Crystals of space group P3m1 with their calculated elastic constants C11

Below are 12 crystals of space group P3m1 with their elastic constants C11. The values come from Stillinger-Weber calculations run in LAMMPS. The mean atomic mass is not a calculated result. It follows from the chemical formula.

```
crystal        C11 (GPa)  mean atomic mass (u)
Zn5CdTe3S3        154.78                  76.5
Zn2Cd2TeS3        142.73                  72.4
Zn5Hg3S8          130.30                  74.1
Zn3Cd3Se2S4       122.52                  68.3
Zn4Hg4Te3SeS4     106.86                 103.4
Cd4Se3S           101.95                  89.8
Cd4Hg2Se3S3       100.84                  98.7
Cd2HgSe3           91.36                 110.4
CdHg7Te2S6         85.00                 122.8
Zn3Cd3Te5S         81.69                 100.3
CdHg5Te3S3         72.72                 132.9
CdHg2Te2Se         71.08                 141.3
```

Where the mean atomic mass is higher, the elastic constant C11 is mostly lower. Compare Zn5CdTe3S3 with Zn3Cd3Se2S4. With 76.5 u against 68.3 u, Zn5CdTe3S3 has the higher mean atomic mass. Its elastic constant C11, however, is higher, at 154.78 GPa against 122.52 GPa.